Computed change in volume per atom and distance to the site's neighbours in point defects in crystals that contain oxygen

The table below lists the change in volume per atom and distance to the site's neighbours of 17 point defects in crystals that contain oxygen, which I calculated with MACE-MPA-0+D3(BJ) in MACE.

```
crystal    crystal structure                                          defect  change in volume (%)  mean distance to neighbours (Å)
ZrHf2TiO8               Pmm2                                         12.5% N                  0.59                            2.063
InBiO3                   R32                                        12.5% Zn                 -1.16                            2.212
BaSnO3                I4/mcm                       N-doped, cell of 30 atoms                  0.42                            2.068
Na2CO3                  C2/m                                         12.5% B                  0.24                            1.388
SiGeO4                  Cmmm  12.5% N, −1% biaxial strain in the (001) plane                  0.54                            1.822
Ta2VO6              P4_2/mnm                      Nb-doped, cell of 36 atoms                  0.57                            2.118
HfSn3O8                 Pmmm                      Zr-doped, cell of 24 atoms                  1.04                            2.111
MgZnO2                   R3m                      Cu-doped, cell of 32 atoms                 -0.15                            2.003
NaNbO3                   R3c                      Hf-doped, cell of 30 atoms                  0.66                            2.000
AlGaCu2O4              P-3m1                      Sn-doped, cell of 32 atoms                  3.04                            2.065
PbTiO3                  P4mm                      Sn-doped, cell of 40 atoms                  1.13                            2.637
AlGaO3                    Cm                                         16.7% P                 21.89                            2.365
ScAlBi2O6                 R3                      Sn-doped, cell of 30 atoms                 -1.74                            2.179
SiO2                P4_2/mnm                      Ga-doped, cell of 24 atoms                  2.69                            1.924
ZnO              zinc blende                       Y-doped, cell of 32 atoms                  2.91                            2.147
HgO                     Pnma                      Cu-doped, cell of 32 atoms                 -3.24                            1.897
MgAl2O4                  R3m                                          25% Ge                  5.74                            2.063
```

At one end of the range in change in volume per atom stands AlGaO3 with 16.7% P with 21.89 %, at the other Cu-doped HgO with -3.24 %. I can make out no clear relation between distance to the site's neighbours and change in volume per atom in this table. Among the 4 crystals that contain aluminium, the change in volume per atom averages 7.23 %. Among the others it averages 0.48 %.